I run rev-vdW-DF2 calculations in VASP for 16 sheets that contain lead, and the table shows the resulting minimum direct gap and layer spacing.

```
crystal,form,minimum direct gap (eV),layer spacing (Å)
PbBi2Te4,2 layers,0.58,14.102
PbIF,2 layers,2.03,9.126
V2PbO6,2 layers,1.93,8.943
Pb3SO6,2 layers,2.87,7.925
PbBr2,"turned 180°, Br over Pb",2.70,6.331
SnPbTe2,3 layers,0.47,6.288
AgPb4ClO4,2 layers,2.57,6.287
PbSe,3 layers,0.97,5.997
PbSnS2,2 layers,1.32,5.657
GePbO2,2 layers,2.46,5.657
PbCl2,"parallel, Cl over Pb",3.25,5.615
SnPb2O3,2 layers,1.79,5.093
MgPb3O4,2 layers,2.50,4.934
PbC2O4,2 layers,2.86,4.778
MgPbO2,4 layers,1.91,4.611
CdPbO2,2 layers,2.04,4.082
```

SnPbTe2 has the smallest minimum direct gap, 0.47 eV, and PbCl2 the largest, 3.25 eV. Here the minimum direct gap and the layer spacing seem unrelated, at least in any way the table makes clear.